**Crystals that contain hafnium, with calculated formation energy, band gap and volume per atom**

This page collects calculated values of formation energy, band gap and volume per atom for 14 crystals that contain hafnium. All calculations were carried out in VASP 6.6.1 with r2SCAN.

```
crystal     structure  formation energy (eV/atom)  band gap (eV)  volume per atom (Å³)
HfGe5Pb4          I-4                       0.278            0.2                  31.2
HfNi3            R-3m                      −0.524            0.0                  12.5
HfMoN2           P3m1                      −1.003            0.0                  10.9
Zr3HfSi4O4       I4mm                      −1.960            0.0                  13.1
HfNiO3            R3c                      −2.785            2.7                  11.1
ZrHfSn2O8          P2                      −2.842            3.8                  12.1
Ca3HfSnO7        I4mm                      −3.024            3.8                  13.6
BaSrHfSnO6       P2/m                      −3.127            4.2                  13.9
HfTi2SiO8          Pm                      −3.297            2.2                  10.3
ZrHf2SnO8          P1                      −3.356            4.2                  11.7
Y4HfSi3O14       R-3m                      −3.534            4.5                  10.8
NaLaHf2O6      P4/mmm                      −3.598            4.2                  13.5
BaSrHf2O6       I-42m                      −3.740            4.4                  14.0
Zr3HfO8          Pmm2                      −3.801            4.7                  11.2
```

Although their formation energies are almost equal, at −3.297 eV/atom and −3.356 eV/atom, HfTi2SiO8 and ZrHf2SnO8 differ markedly in band gap: 2.2 eV against 4.2 eV. In general, the band gap falls as the formation energy rises, though not in every case.

A case that does not fit is the comparison of ZrHfSn2O8 (formation energy −2.842 eV/atom, band gap 3.8 eV) with HfTi2SiO8 (formation energy −3.297 eV/atom, band gap 2.2 eV), where the higher formation energy is accompanied by a larger band gap. Splitting the table by whether the crystals contain oxygen gives mean band gaps of 3.5 eV for those 11 and 0.1 eV for the rest.